### On the maximum shift of a host atom and defect formation energy of point defects in crystals that contain yttrium

Calculations with SevenNet-l3i5 in SevenNet gave the maximum shift of a host atom and defect formation energy listed here for 10 point defects in crystals that contain yttrium.

| crystal | crystal structure | defect | max. shift of a host atom (Å) | defect formation energy (eV) |
|---|---|---|---|---|
| LaYH6O6 | P-6 | O interstitial, cell of 29 atoms | 1.022 | 0.61 |
| Y2TeO6 | R-3 | Te interstitial, cell of 37 atoms | 0.227 | 1.82 |
| LaYCu2Sb4 | P4mm | B interstitial, cell of 33 atoms | 0.313 | 2.16 |
| YCI | – | Y-on-I antisite, sheet, cell of 24 atoms | 0.565 | 3.26 |
| LaLuY2O6 | P3m1 | Lu interstitial, cell of 31 atoms | 0.398 | 3.31 |
| YTaO4 | P2/c | Y-on-Ta antisite, cell of 24 atoms | 0.345 | 4.20 |
| YScN2 | P4/mmm | Sc interstitial, cell of 33 atoms | 0.678 | 4.33 |
| La2LuYO6 | Pm | La interstitial, cell of 31 atoms | 0.845 | 4.74 |
| La5YO9 | P3m1 | O vacancy (site 2 of 9), cell of 44 atoms | 0.249 | 6.03 |
| LuY3O6 | R3 | Y vacancy (site 3 of 3), cell of 29 atoms | 0.337 | 12.73 |

The maximum shift of a host atom and the defect formation energy did not appear to be related in any clear way here. The maximum shift of a host atom ranged from 0.227 Å for the Te interstitial in Y2TeO6 to 1.022 Å for the O interstitial in LaYH6O6.